Calculated band gap, volume per atom and density of crystals with the cubic perovskite structure

In the table that follows, 6 crystals with the cubic perovskite structure are listed together with their band gap, volume per atom and density. These values were not measured but calculated, with r2SCAN+rVV10 in VASP 6.6.1. The mean atomic mass was derived from the formula of each crystal rather than from the calculations.

```
crystal  band gap (eV)  mean atomic mass (u)  volume per atom (Å³)  density (g/cm³)
BaZrO3           3.667                  55.3                 14.86            6.182
AlBiO3           2.060                  56.8                 10.48            8.999
PbTiO3           1.916                  60.6                 12.04            8.361
CsPbI3           1.618                 144.2                 49.79            4.808
TiSnO3           1.256                  42.9                 11.92            5.977
KTaS3            0.000                  63.2                 22.52            4.664
```

The largest volume per atom in the table was that of CsPbI3, 49.79 Å³, and the smallest was that of AlBiO3, 10.48 Å³. As a tendency, the volume per atom decreased across the table as the density increased. An exception was found in BaZrO3 and TiSnO3. Although the density was higher for BaZrO3 (6.182 g/cm³) than for TiSnO3 (5.977 g/cm³), the volume per atom of BaZrO3 was larger: 14.86 Å³ against 11.92 Å³. The larger volume per atom of BaZrO3 did not make it the less dense crystal. Its atoms had a mean mass of 55.3 u, while those of TiSnO3 had 42.9 u, and this difference in mass more than made up for the difference in volume.